Survey of formation energy, mean nearest-neighbour distance and density of states near the Fermi level in crystals that contain oxygen

Calculations with r2SCAN+D3(BJ) in the unnamed code gave the formation energy, mean nearest-neighbour distance and density of states near the Fermi level of the 11 crystals that contain oxygen shown below. The mean atomic mass is not a computed result. It follows from the chemical formula.

```
crystal           structure  formation energy (eV/atom)  mean nearest-neighbour distance (Å)  DOS within 0.2 eV of the Fermi level (states/eV per atom)  mean atomic mass (u)
TiClO                  Pmmn                     -2.6035                                2.137                                                      0.518                 33.11
Ti6NO2                P-31m                     -1.8400                                2.061                                                      0.624                 37.02
Sr2Cu3O5               Cmmm                     -1.6961                                2.041                                                      0.308                 44.59
LiWO3                  R-3c                     -2.2954                                1.958                                                      0.272                 47.76
LiWO3      cubic perovskite                     -2.2068                                2.087                                                      0.195                 47.76
LiOsO3                 R-3c                     -1.4831                                1.900                                                      0.520                 49.03
NaWO3      cubic perovskite                     -2.3125                                2.095                                                      0.195                 50.97
CuSnO2                 P4mm                     -0.9024                                1.998                                                      0.235                 53.56
KWO3       cubic perovskite                     -2.3730                                2.120                                                      0.199                 54.19
HfIn2CdO6             P-6m2                     -2.0289                                2.068                                                      0.103                 61.65
RbWO3      cubic perovskite                     -2.2660                                2.144                                                      0.206                 63.46
```

A higher density of states near the Fermi level generally goes with a lower mean atomic mass. The trend does not hold for CuSnO2 against LiWO3 (cubic perovskite). Although CuSnO2 has a higher density of states near the Fermi level, 0.235 states/eV per atom compared with 0.195 states/eV per atom, its mean atomic mass of 53.56 u is higher than the 47.76 u of LiWO3 (cubic perovskite). No crystal in the table exceeds the density of states near the Fermi level of Ti6NO2, which is 0.624 states/eV per atom. None falls below that of HfIn2CdO6, which is 0.103 states/eV per atom.